# Results for crystals of space group I-4m2: elastic constant C33 and product of resistivity and mean free path

This memo reports the elastic constant C33 and product of resistivity and mean free path of 12 crystals of space group I-4m2. All values were calculated with PBEsol using the unnamed code.

| crystal | C33 (GPa) | resistivity × mean free path (×10⁻¹⁶ Ω m²) |
|---|---|---|
| BaMgGa3 | 78 | 20.15 |
| BaMgAl3 | 88 | 21.70 |
| PdSiGe | 137 | 8.13 |
| AlCuAg2 | 171 | 9.05 |
| Cu2AgPt | 225 | 9.42 |
| TiCuAgRu | 261 | 27.35 |
| TiMoC | 275 | 14.77 |
| AlCuRu2 | 283 | 8.77 |
| VWC | 284 | 11.12 |
| AlCuPt2 | 287 | 10.63 |
| HfPdRuSi2 | 353 | 12.68 |
| Ta2Mo2CN | 431 | 12.25 |

At 431 GPa, the elastic constant C33 of Ta2Mo2CN is the highest in this set. That of BaMgGa3, at 78 GPa, is the lowest. Comparing product of resistivity and mean free path with elastic constant C33 across the table does not reveal a consistent trend. A mean elastic constant C33 of 330 GPa is obtained for the 3 crystals that contain carbon, against 209 GPa for all others.